# Calculated maximum gap near the Fermi level and substitution energy for point defects in crystals that contain scandium

This table collects 14 point defects in crystals that contain scandium. Their maximum gap near the Fermi level and substitution energy were calculated with VASP 6.6.1 at the PBEsol level.

```
crystal     crystal structure                             defect  max. gap near the Fermi level (eV)  substitution energy (eV)
YSc3AlN5                   Cm         Si-doped, cell of 30 atoms                                0.32                     6.995
Sc5InN6                  C2/m          C-doped, cell of 24 atoms                                0.34                     3.909
Sc2InN3                  Amm2         Pb-doped, cell of 24 atoms                                0.35                     2.266
Y2ScInN4                  R3m         Ti-doped, cell of 32 atoms                                0.41                    -3.228
ScSbTe3                     –  Pb-doped, sheet, cell of 20 atoms                                0.56                     2.712
Y2ScGaN4                  R3m         Cd-doped, cell of 32 atoms                                0.64                     2.193
Sc2GaIn2N5                R3m          C-doped, cell of 40 atoms                                0.66                     3.646
MgSc2Se4             I4_1/amd         Cu-doped, cell of 28 atoms                                0.69                     2.620
Sc2GaN3                 P-3m1         Cd-doped, cell of 24 atoms                                0.70                     2.871
Sc2SnPbO6                  R3         Mn-doped, cell of 30 atoms                                0.90                     5.566
ScInCu2O4                P2/m         Zn-doped, cell of 32 atoms                                1.06                     0.233
Sc2Al3InN6               P31m         Ge-doped, cell of 36 atoms                                1.10                     4.716
Sc3GaInN5                  Cm         Mg-doped, cell of 30 atoms                                1.20                     3.283
ScV2AgO7                   C2         Mo-doped, cell of 33 atoms                                1.54                     2.232
```

The substitution energy spans from -3.228 eV for Ti-doped Y2ScInN4 up to 6.995 eV for Si-doped YSc3AlN5. For these crystals, maximum gap near the Fermi level and substitution energy vary largely independently of each other. The defects are neutral, and their energies are for atoms exchanged with the pure elements.